For 7 crystals that contain chlorine, the table gives the band gap and effective electron mass as calculated with MS2. The calculations were run in GPAW 26.7.0. Before these calculations, the structures had been relaxed with a different method, PBEsol. The mean atomic mass in the table is not a result of the calculations. It follows directly from the chemical formula.

| crystal | band gap (eV) | electron mass (mₑ) | mean atomic mass (u) |
|---|---|---|---|
| InCl (Cmcm) | 0.76 | 0.239 | 75 |
| Ag2ClF (P4/mmm) | 0.33 | 0.335 | 68 |
| K2SnCl6 (Fm-3m) | 2.99 | 0.482 | 46 |
| Rb2ClF (P4/mmm) | 5.35 | 0.485 | 56 |
| K2ClF (P4/mmm) | 5.65 | 0.520 | 33 |
| Li2ClF (P4/mmm) | 7.11 | 0.537 | 17 |
| CsRbSnCl6 (F-43m) | 3.11 | 0.553 | 61 |

Of the crystals in the table, CsRbSnCl6 has the largest effective electron mass, at 0.553 mₑ, and InCl has the smallest, at 0.239 mₑ. As a general tendency, the band gap and the effective electron mass rise together: crystals whose band gap is larger usually have a larger effective electron mass. This does not hold for K2ClF and CsRbSnCl6. Although K2ClF has the larger band gap of the two (5.65 eV against 3.11 eV), its effective electron mass is smaller, at 0.520 mₑ against 0.553 mₑ.